Crystals that contain mercury: effective electron mass, effective hole mass and minimum direct gap

For 20 crystals that contain mercury, the effective electron mass, effective hole mass and minimum direct gap were calculated with r2SCAN. The calculations were done in GPAW. The table shows the results.

```
crystal              electron mass (mₑ)  hole mass (mₑ)  minimum direct gap (eV)
HgP4 (P4_12_12)                   0.248             1.0                    0.807
Cd3HgSe2S2 (Cm)                   0.089             0.3                    0.795
Be2Hg2SeS3 (P3m1)                 0.156             0.4                    0.821
ZnCdHgSe3 (Cm)                    0.062             0.2                    0.596
HgPb3S4 (P3m1)                    0.219             0.7                    1.211
Cd7HgSe8 (P3m1)                   0.077             0.3                    0.672
ZnHgSe2 (P3m1)                    0.042             0.1                    0.309
Cd5HgS6 (P3m1)                    0.132             0.4                    1.084
CdHgS2 (Cm)                       0.085             0.2                    0.705
Zn2BeHg3S6 (Cm)                   0.134             0.4                    0.961
Mg2Cd3Hg3Se8 (P222)               0.094             0.2                    0.884
Cd4HgTe5 (Imm2)                   0.068             0.2                    0.797
ZnCdHgTe3 (Imm2)                  0.061             0.1                    0.697
Mg3Hg3Te5Se (P3m1)                0.082             0.2                    0.721
Zn4HgTe5 (I-4)                    0.093             0.2                    1.301
MgCdHg2Se4 (Pmm2)                 0.074             0.2                    0.642
AgHgSI (Pmma)                     0.263             1.2                    1.674
Zn7HgTe7Se (Pm)                   0.128             0.3                    1.010
Mg5HgTe3S3 (P3m1)                 0.235             0.5                    0.803
Zn2HgTe3 (P3m1)                   0.067             0.2                    0.720
```

Most crystals with a larger minimum direct gap also show a larger effective electron mass. This does not have to hold for every pair. The trend does not hold for Zn4HgTe5 and HgP4. Zn4HgTe5 has a minimum direct gap of 1.301 eV, while HgP4 has 0.807 eV. However, Zn4HgTe5 has an effective electron mass of 0.093 mₑ, which is smaller than the 0.248 mₑ of HgP4. Zn7HgTe7Se and Mg5HgTe3S3 also do not follow the tendency. Of the two, Zn7HgTe7Se has the larger minimum direct gap, 1.010 eV compared with 0.803 eV. Its effective electron mass, however, is smaller. It is 0.128 mₑ for Zn7HgTe7Se and 0.235 mₑ for Mg5HgTe3S3. The mean minimum direct gap differs between two groups. It is 0.717 eV for the 9 crystals that contain selenium. It is 0.978 eV for the others. Compare Cd3HgSe2S2 and Mg5HgTe3S3. Their minimum direct gap is almost the same, 0.795 eV and 0.803 eV. Their effective electron mass is not, with 0.089 mₑ for Cd3HgSe2S2 and 0.235 mₑ for Mg5HgTe3S3.